### Calculated effective hole mass, effective electron mass and band gap for crystals that contain oxygen

This brief covers 8 crystals that contain oxygen. For each, it gives effective hole mass, effective electron mass and band gap. The values come from rVV10 calculations run in VASP.

| crystal | hole mass (mₑ) | electron mass (mₑ) | band gap (eV) |
|---|---|---|---|
| HfPtPbO4 (I4mm) | 0.53 | 0.344 | 0.56 |
| HfTi2Ge3O9 (P4mm) | 0.73 | 0.431 | 1.52 |
| Pt4SeS3O4 (P3m1) | 0.57 | 0.562 | 0.47 |
| H4CN2O (Pnma) | 3.63 | 0.900 | 4.95 |
| H3C4S2NO (P-1) | 0.75 | 0.932 | 1.03 |
| CrMo3O12 (Pm) | 1.78 | 1.524 | 1.03 |
| Cr3WO12 (Pm) | 2.28 | 1.821 | 1.08 |
| H15C14SO (P-1) | 2.23 | 1.850 | 0.61 |

No crystal here exceeds H4CN2O in band gap, at 4.95 eV. None falls below Pt4SeS3O4, at 0.47 eV. Sorting by effective hole mass roughly sorts by band gap too. The crystals with a larger effective hole mass mostly show a larger band gap. Compare H15C14SO with HfTi2Ge3O9. The effective hole mass of H15C14SO is larger, at 2.23 mₑ against 0.73 mₑ. The band gap of H15C14SO is smaller, at 0.61 eV against 1.52 eV. This breaks the trend.